Using PBE+D3 in CP2K, the ionisation energy, electron affinity and minimum direct gap were calculated for 10 films that contain lithium, and these values make up the table below. All calculations were done on structures that had previously been relaxed with PBE.

\begin{tabular}{lrrrrr}
\hline
crystal & crystal structure & film & ionisation energy (eV) & electron affinity (eV) & minimum direct gap (eV) \\
\hline
CsLiBr2(100) & P4/nmm & 15.7 Å & 6.008 & 1.829 & 4.187 \\
Cs2LiCl3(110) & Cmcm & 4.2 Å & 5.867 & 1.340 & 4.528 \\
NaLiAl2S4(11-20) & P3m1 & 9.6 Å & 5.834 & 3.602 & 2.236 \\
Li4SiGeS6(010) & Cm & 5.9 Å & 5.822 & 3.430 & 2.462 \\
LiMgH3(11-20) & R3c & 9.9 Å & 5.587 & 2.458 & 3.503 \\
LiGaAsI(11-20) & R3m & 8.3 Å & 5.088 & 3.720 & 1.368 \\
Li3P(11-20) & P6\_3/mmc & 10.6 Å & 4.289 & 3.303 & 0.986 \\
Li2O(111) & antifluorite & 5.3 Å & 4.102 & 0.961 & 3.141 \\
LiCuO(110) & I4/mmm & 12.0 Å & 3.933 & 2.413 & 1.621 \\
Na3Li3Sb2(11-20) & P3m1 & 7.6 Å & 3.350 & 2.675 & 0.674 \\
\hline
\end{tabular}

The ionisation energy and the minimum direct gap appear to be linked, since a higher ionisation energy generally comes with a larger minimum direct gap in this set. NaLiAl2S4(11-20) does not follow this trend, however: its ionisation energy is higher than that of LiMgH3(11-20) (5.834 eV against 5.587 eV), yet its minimum direct gap, 2.236 eV, is smaller than the 3.503 eV of LiMgH3(11-20). The crystals Cs2LiCl3(110) and NaLiAl2S4(11-20) show that a similar ionisation energy does not mean a similar minimum direct gap, since their ionisation energy values are 5.867 eV and 5.834 eV but their minimum direct gap values are 4.528 eV and 2.236 eV.